Using MACE and MACE-MPA-0, we obtained the change in volume per atom, distance to the site's neighbours and substitution energy of 8 gadolinium-doped crystals, listed in the table that follows.

```
crystal  crystal structure                      defect  change in volume (%)  mean distance to neighbours (Å)  substitution energy (eV)
PbTe             rock salt  Gd-doped, cell of 32 atoms                   0.2                             3.18                     -2.31
YOs2              P6_3/mmc  Gd-doped, cell of 36 atoms                   0.0                             3.18                      0.14
Ru                     hcp  Gd-doped, cell of 36 atoms                   2.0                             2.80                      1.72
InCuSe2              I-42d  Gd-doped, cell of 32 atoms                   0.9                             2.78                     -2.17
La2O3                P-3m1  Gd-doped, cell of 30 atoms                  -1.0                             2.47                      0.12
ScN              rock salt  Gd-doped, cell of 32 atoms                   2.5                             2.35                      1.38
ZrO2                P2_1/c  Gd-doped, cell of 24 atoms                   3.4                             2.33                      1.42
Ga2O3                 R-3c  Gd-doped, cell of 40 atoms                   3.5                             2.26                     -2.77
```

Broadly, where the distance to the site's neighbours is larger, the change in volume per atom is smaller. One departure concerns Gd-doped PbTe and Gd-doped La2O3. With 3.18 Å, Gd-doped PbTe has a larger distance to the site's neighbours than Gd-doped La2O3 with 2.47 Å, but its change in volume per atom is larger: 0.2 % compared with -1.0 %. The mean distance to the site's neighbours is 2.35 Å among the 3 entries that contain oxygen and 2.86 Å among those that do not. The defects considered here are neutral. Their energies are given for atoms exchanged with the pure elements.